The 13 crystals with the Heusler structure in the table below are compared by their minimum optical phonon frequency and Fermi velocity. Every entry is a calculated value, obtained with LDA as implemented in VASP.

```json
[
  {"crystal": "AlFe2Mo", "min. optical phonon at Γ (cm⁻¹)": 211.17, "mean Fermi velocity (×10⁵ m/s)": 1.86},
  {"crystal": "Co2CuSn", "min. optical phonon at Γ (cm⁻¹)": 196.84, "mean Fermi velocity (×10⁵ m/s)": 2.65},
  {"crystal": "TiAlRu2", "min. optical phonon at Γ (cm⁻¹)": 195.85, "mean Fermi velocity (×10⁵ m/s)": 3.47},
  {"crystal": "MnCo2Si", "min. optical phonon at Γ (cm⁻¹)": 267.65, "mean Fermi velocity (×10⁵ m/s)": 3.96},
  {"crystal": "AlNi2W", "min. optical phonon at Γ (cm⁻¹)": 155.92, "mean Fermi velocity (×10⁵ m/s)": 4.12},
  {"crystal": "Ni2CuSn", "min. optical phonon at Γ (cm⁻¹)": 164.79, "mean Fermi velocity (×10⁵ m/s)": 6.54},
  {"crystal": "Ni2AgSn", "min. optical phonon at Γ (cm⁻¹)": 153.16, "mean Fermi velocity (×10⁵ m/s)": 6.63},
  {"crystal": "LiPd2Ge", "min. optical phonon at Γ (cm⁻¹)": 132.86, "mean Fermi velocity (×10⁵ m/s)": 7.25},
  {"crystal": "LiPdSn2", "min. optical phonon at Γ (cm⁻¹)": 79.73, "mean Fermi velocity (×10⁵ m/s)": 7.85},
  {"crystal": "LiGa2Rh", "min. optical phonon at Γ (cm⁻¹)": 172.73, "mean Fermi velocity (×10⁵ m/s)": 8.49},
  {"crystal": "Li2CdPd", "min. optical phonon at Γ (cm⁻¹)": 104.13, "mean Fermi velocity (×10⁵ m/s)": 9.21},
  {"crystal": "Li2AuPd", "min. optical phonon at Γ (cm⁻¹)": 128.33, "mean Fermi velocity (×10⁵ m/s)": 10.95},
  {"crystal": "LiAlCu2", "min. optical phonon at Γ (cm⁻¹)": 136.91, "mean Fermi velocity (×10⁵ m/s)": 11.18}
]
```

Of all the entries, MnCo2Si shows the highest minimum optical phonon frequency and LiPdSn2 the lowest: 267.65 cm⁻¹ against 79.73 cm⁻¹. As a rule, though not without exceptions, the minimum optical phonon frequency falls as the Fermi velocity rises.

The trend fails for LiAlCu2 against LiPdSn2: LiAlCu2 leads in Fermi velocity (11.18 ×10⁵ m/s against 7.85 ×10⁵ m/s), but its minimum optical phonon frequency is higher (136.91 cm⁻¹ against 79.73 cm⁻¹). LiGa2Rh and Ni2AgSn form another exception: LiGa2Rh has the higher Fermi velocity (8.49 ×10⁵ m/s against 6.63 ×10⁵ m/s), yet its minimum optical phonon frequency of 172.73 cm⁻¹ is higher than the 153.16 cm⁻¹ of Ni2AgSn.